## Results: density and mean nearest-neighbour distance for crystals of space group P4/nmm

I used the unnamed code with LDA to calculate the density and mean nearest-neighbour distance of the 17 crystals of space group P4/nmm in this table. I did not calculate the mean atomic mass. It is fixed by the formula of each crystal.

| crystal | mean atomic mass (u) | density (g/cm³) | mean nearest-neighbour distance (Å) |
|---|---|---|---|
| AuPdSb | 142 | 11.76 | 2.6763 |
| MnAuSb | 125 | 10.72 | 2.6280 |
| CdAuSb | 144 | 10.02 | 2.7877 |
| GaAuSb | 129 | 9.52 | 2.6273 |
| ZnFe2Co4Si | 55 | 8.73 | 2.3631 |
| TiAg | 78 | 8.07 | 2.7903 |
| ZrGeTe | 97 | 7.83 | 2.8206 |
| LaFeAsSe | 87 | 7.54 | 2.6309 |
| LaFeAsO | 71 | 7.30 | 2.3051 |
| LaBiSe2O | 104 | 7.27 | 2.5758 |
| LiTlSO | 65 | 7.12 | 2.3050 |
| SnO | 67 | 6.77 | 2.2039 |
| LaFeAsS | 75 | 6.73 | 2.5619 |
| LaBiS2O | 86 | 6.54 | 2.4973 |
| LaIO | 94 | 6.34 | 2.7081 |
| ZrSO | 46 | 5.86 | 2.3404 |
| YIO | 77 | 5.76 | 2.5725 |

Of all entries, ZrGeTe comes out with the largest mean nearest-neighbour distance (2.8206 Å). The smallest mean nearest-neighbour distance is that of SnO, at 2.2039 Å. As a rule in this table, a larger mean nearest-neighbour distance goes together with a higher mean atomic mass. An exception is TiAg: its mean nearest-neighbour distance is larger than that of GaAuSb (2.7903 Å against 2.6273 Å), yet its mean atomic mass is lower (78 u against 129 u). ZrGeTe and AuPdSb also go against the trend: ZrGeTe has the larger mean nearest-neighbour distance (2.8206 Å against 2.6763 Å), yet its mean atomic mass is lower, 97 u against 142 u for AuPdSb. Measured volumes are usually a little larger than those from LDA, so measured densities are usually a little lower than these.